The table below collects the mean nearest-neighbour distance, minimum optical phonon frequency and Young's modulus of 12 crystals of three elements, all of which were calculated with EAM in LAMMPS.

| crystal | structure | mean nearest-neighbour distance (Å) | min. optical phonon at Γ (cm⁻¹) | Young's modulus (GPa) |
|---|---|---|---|---|
| Fe14CoNi | Cmmm | 2.4737 | 81.2 | 197 |
| FeNi9Pt2 | Cmmm | 2.4814 | 64.4 | 192 |
| Co2Ni2Cu | Immm | 2.4888 | 103.3 | 189 |
| FeCo2Pd4 | R-3m | 2.6362 | 45.3 | 162 |
| Co2NiPt | C2/m | 2.5108 | 105.0 | 156 |
| Al2CoPt2 | Imm2 | 2.6557 | 79.3 | 149 |
| FeNi2Pt2 | R-3m | 2.5418 | 56.3 | 146 |
| CoCuPt | P3m1 | 2.5448 | 75.4 | 137 |
| Cu3Ag2Pt | Cm | 2.6666 | 64.3 | 106 |
| Fe11NiPt4 | Pmmm | 2.5493 | 57.0 | 95 |
| MgZr2Ti | P4/mmm | 3.0338 | 92.4 | 89 |
| Cu4AgPt | Cm | 2.5725 | 95.6 | 78 |

The largest mean nearest-neighbour distance in the table is found for MgZr2Ti, namely 3.0338 Å, and the smallest for Fe14CoNi, namely 2.4737 Å. As a rough tendency, rather than a strict rule, the Young's modulus is lower for those crystals whose mean nearest-neighbour distance is larger. FeCo2Pd4 runs against this tendency: its mean nearest-neighbour distance of 2.6362 Å is larger than that of FeNi2Pt2 (2.5418 Å), yet its Young's modulus, 162 GPa, is higher than the 146 GPa found for FeNi2Pt2. The comparison of Al2CoPt2 with Fe11NiPt4 gives a further exception. Here the larger mean nearest-neighbour distance belongs to Al2CoPt2 (2.6557 Å, against 2.5493 Å for Fe11NiPt4), while the Young's modulus of Al2CoPt2, at 149 GPa, is higher than the 95 GPa found for Fe11NiPt4. FeNi2Pt2 and Fe11NiPt4 have nearly the same mean nearest-neighbour distance, 2.5418 Å and 2.5493 Å, yet their values of Young's modulus differ clearly, at 146 GPa and 95 GPa.